Volume per atom, formation energy and density of states near the Fermi level in a set of crystals that contain cadmium

The unnamed code was used with rVV10 for all entries. The table holds volume per atom, formation energy and density of states near the Fermi level. It covers 16 crystals that contain cadmium.

| crystal | structure | volume per atom (Å³) | formation energy (eV/atom) | DOS within 0.2 eV of the Fermi level (states/eV per atom) |
|---|---|---|---|---|
| CdGe2SnO5 | P3m1 | 15.08 | -1.10 | 0.10 |
| CdAg2SnO4 | P4mm | 15.93 | -0.57 | 0.34 |
| CdAu2SnO4 | P4mm | 16.31 | -0.46 | 0.25 |
| CdSiP2 | P3m1 | 22.50 | 0.01 | 0.36 |
| Cd2SeS | P4/nmm | 22.59 | -0.56 | 0.19 |
| CdSnS2 | P4/mmm | 23.24 | -0.60 | 0.18 |
| Cd2SeS | Amm2 | 24.25 | -0.44 | 0.06 |
| Cd3SnTeSe3 | P4mm | 26.49 | -0.42 | 0.20 |
| CdAgSb3 | I4mm | 27.23 | 0.17 | 0.47 |
| CdPbSe2 | P4mm | 28.96 | -0.31 | 0.18 |
| CdSnTeSe | Pm | 29.56 | -0.36 | 0.13 |
| TiCdSnTe4 | R3m | 30.99 | -0.33 | 0.50 |
| CdGeSe2 | P-6m2 | 31.54 | -0.17 | 0.49 |
| CdSnSe2 | P-6m2 | 34.60 | -0.28 | 0.35 |
| CdPbSe2 | P-6m2 | 35.37 | -0.30 | 0.37 |
| CdSnTe2 | P-6m2 | 41.21 | -0.13 | 0.35 |

Among these crystals, TiCdSnTe4 has the highest density of states near the Fermi level. Cd2SeS (Amm2) has the lowest one. The formation energy tends to follow the density of states near the Fermi level. Crystals whose density of states near the Fermi level is higher mostly have a formation energy that is higher. Not every pair fits. CdAg2SnO4 has the higher density of states near the Fermi level, 0.34 states/eV per atom compared with 0.13 states/eV per atom for CdSnTeSe. Its formation energy, -0.57 eV/atom, is lower than the -0.36 eV/atom of CdSnTeSe. TiCdSnTe4 and CdSnTe2 likewise go against the tendency. The density of states near the Fermi level of TiCdSnTe4 is 0.50 states/eV per atom, and that of CdSnTe2 is 0.35 states/eV per atom. The higher density of states near the Fermi level belongs to TiCdSnTe4. Even so, TiCdSnTe4 has the lower formation energy. Its value is -0.33 eV/atom, compared with -0.13 eV/atom for CdSnTe2. One element moves down its group in CdGeSe2 0.49 states/eV per atom, CdSnSe2 0.35 states/eV per atom, CdPbSe2 (P-6m2) 0.37 states/eV per atom. The density of states near the Fermi level rises at some steps and falls at others.